## Table of computed Debye temperature, lattice parameter a and product of resistivity and mean free path for crystals of the Cu3Au type

This table collects the calculated Debye temperature, lattice parameter a and product of resistivity and mean free path of 8 crystals of the Cu3Au type. VASP 6.6.1 serves for all calculations, which use PBEsol.

| crystal | elastic Debye temperature (K) | a (Å) | resistivity × mean free path (×10⁻¹⁶ Ω m²) |
|---|---|---|---|
| Fe3Ge | 430.9 | 3.5838 | 11.09 |
| Co3Au | 417.7 | 3.6418 | 6.21 |
| Cu3Pd | 349.3 | 3.6575 | 7.98 |
| Rh3Ru | 538.2 | 3.7748 | 3.93 |
| AuPt3 | 235.1 | 3.9552 | 6.17 |
| Ag3Au | 218.2 | 4.0548 | 9.10 |
| InAg3 | 208.8 | 4.1399 | 9.06 |
| Sc3In | 326.8 | 4.4620 | 11.52 |

The lattice parameter a and the Debye temperature run in opposite directions: where the lattice parameter a is larger, the Debye temperature is usually lower. Compared with Co3Au, Rh3Ru has a larger lattice parameter a (3.7748 Å against 3.6418 Å), yet a higher Debye temperature (538.2 K against 417.7 K), contrary to the trend.